Entries: 6 crystals of the CsCl type. Columns: density of states near the Fermi level and Fermi velocity, as calculated with TPSS in VASP 6.6.1. The crystal structures had been relaxed with r2SCAN before these calculations. Mean atomic mass comes from the formula alone, not from the calculations.

| crystal | DOS within 0.2 eV of the Fermi level (states/eV per atom) | mean atomic mass (u) | mean Fermi velocity (×10⁵ m/s) |
|---|---|---|---|
| TiAl | 1.08 | 37.4 | 2.8 |
| ZrCu | 1.37 | 77.4 | 3.0 |
| ZrZn | 0.28 | 78.3 | 3.3 |
| NbMo | 0.58 | 94.4 | 8.5 |
| TaRu | 1.49 | 141.0 | 3.3 |
| ZrPt | 1.05 | 143.2 | 5.5 |

The Fermi velocity ranges from 2.8 ×10⁵ m/s for TiAl to 8.5 ×10⁵ m/s for NbMo. In most cases a higher Fermi velocity comes with a higher mean atomic mass. Not every pair follows this. For NbMo the Fermi velocity is 8.5 ×10⁵ m/s, for TaRu it is 3.3 ×10⁵ m/s, yet the mean atomic mass of NbMo, at 94.4 u, is lower than the 141.0 u of TaRu.